Computed refractive index and band gap, crystals that contain nitrogen

The refractive index and band gap shown here were calculated for 7 crystals that contain nitrogen with VASP at the AM05 level. The crystal structures had been relaxed with PBEsol before these calculations. The mean atomic mass is not a calculated result. It follows from the chemical formula.

<table>
<tr><th>crystal</th><th>mean atomic mass (u)</th><th>long-wavelength refractive index</th><th>band gap (eV)</th></tr>
<tr><td>BN (wurtzite)</td><td>12.4</td><td>2.153</td><td>5.0</td></tr>
<tr><td>Al2GaN3 (P6_3mc)</td><td>27.6</td><td>2.213</td><td>3.2</td></tr>
<tr><td>ScAl2N3 (P6_3mc)</td><td>23.5</td><td>2.350</td><td>3.2</td></tr>
<tr><td>Al2InN3 (P6_3mc)</td><td>35.1</td><td>2.361</td><td>1.3</td></tr>
<tr><td>Mg3SiGe2P3N3 (P31m)</td><td>31.8</td><td>2.770</td><td>1.5</td></tr>
<tr><td>MgGePN (P3m1)</td><td>35.5</td><td>2.808</td><td>1.4</td></tr>
<tr><td>B2AsN (Cm)</td><td>27.6</td><td>2.906</td><td>1.9</td></tr>
</table>

B2AsN has the highest refractive index in the table (2.906), and BN has the lowest refractive index (2.153). In general, the refractive index decreases as the band gap increases, though not in every case. Compare B2AsN and Al2InN3. With 1.9 eV, the band gap of B2AsN is larger than the 1.3 eV of Al2InN3, yet its refractive index, 2.906, is higher than 2.361. Splitting the table by whether the crystals contain aluminium gives a mean refractive index of 2.308 for those 3 and 2.659 for the others.